The table covers 8 crystals that contain iridium. Their formation energy and volume per atom were obtained from calculations with optB86b-vdW in VASP. The column for mean atomic mass is derived from the formula alone.

| crystal | structure | formation energy (eV/atom) | volume per atom (Å³) | mean atomic mass (u) |
|---|---|---|---|---|
| SrGa2Ir3 | P6/mmm | -0.49 | 17.81 | 133.95 |
| Ir2P | antifluorite | -0.35 | 14.47 | 138.47 |
| IrGe | Pnma | -0.30 | 15.96 | 132.43 |
| Ir4SiGe | R-3m | -0.19 | 15.43 | 144.93 |
| Li2ZnIr | F-43m | -0.19 | 13.33 | 67.87 |
| IrRu | C2/m | -0.04 | 13.94 | 146.64 |
| CuPtIrRu | P3m1 | 0.06 | 13.98 | 137.98 |
| CuIr | P4/mmm | 0.27 | 13.24 | 127.88 |

Of all entries, the formation energy is highest for CuIr, at 0.27 eV/atom, and lowest for SrGa2Ir3, at -0.49 eV/atom. Where the volume per atom is larger, the formation energy is usually lower. CuPtIrRu has a larger volume per atom than Li2ZnIr, 13.98 Å³ against 13.33 Å³, but a higher formation energy, 0.06 eV/atom against -0.19 eV/atom. This runs against the trend. For Li2ZnIr and CuIr the volume per atom nearly matches (13.33 Å³, 13.24 Å³), while the formation energy clearly does not (-0.19 eV/atom, 0.27 eV/atom).